**Effective hole mass, effective electron mass and elastic constant C11 of crystals of three elements**

The table contains 14 crystals of three elements. For each crystal it shows the effective hole mass, effective electron mass and elastic constant C11, calculated with WC in SIESTA.

| crystal | structure | hole mass (mₑ) | electron mass (mₑ) | C11 (GPa) |
|---|---|---|---|---|
| SrLi4N2 | I4_1/amd | 4.180 | 0.251 | 132.37 |
| Sn2SeO3 | R-3m | 1.882 | 0.249 | 127.88 |
| MgHgO2 | R-3m | 1.305 | 0.420 | 139.61 |
| MgGeN2 | R-3m | 0.649 | 0.380 | 431.82 |
| YIn2N3 | P-3m1 | 0.614 | 0.118 | 324.73 |
| BaAu2O2 | I4_1/amd | 0.376 | 0.321 | 102.74 |
| LiBeAs | P4/nmm | 0.281 | 0.294 | 170.55 |
| Al2AsP | R3m | 0.270 | 0.313 | 141.49 |
| CaMg2As2 | P-3m1 | 0.227 | 0.342 | 106.75 |
| CaMg2Sb2 | P-3m1 | 0.204 | 0.273 | 82.81 |
| Zn2TeSe | R3m | 0.186 | 0.081 | 91.68 |
| AlInAs2 | I-42d | 0.171 | 0.055 | 93.90 |
| Zn2AsI | R3m | 0.116 | 0.073 | 82.65 |
| CaMg2Bi2 | P-3m1 | 0.101 | 0.043 | 73.55 |

MgGeN2 has the highest elastic constant C11, 431.82 GPa. CaMg2Bi2 has the lowest, 73.55 GPa. In general, the effective hole mass is larger where the elastic constant C11 is higher, although there are exceptions. Compare YIn2N3 and SrLi4N2. YIn2N3 has the higher elastic constant C11, 324.73 GPa against 132.37 GPa. Its effective hole mass, however, is smaller: 0.614 mₑ against 4.180 mₑ. Likewise, LiBeAs does not follow the tendency when set against Sn2SeO3. With 170.55 GPa, LiBeAs has the higher elastic constant C11, while Sn2SeO3 has 127.88 GPa. The effective hole mass of LiBeAs, however, is smaller: 0.281 mₑ, where Sn2SeO3 has 1.882 mₑ. Consider the series CaMg2As2 106.75 GPa, CaMg2Sb2 82.81 GPa, CaMg2Bi2 73.55 GPa. One element is replaced by the next one down the same group, and each time the elastic constant C11 decreases. The 3 crystals that contain nitrogen have a mean elastic constant C11 of 296.31 GPa. The mean for the other crystals is 110.33 GPa.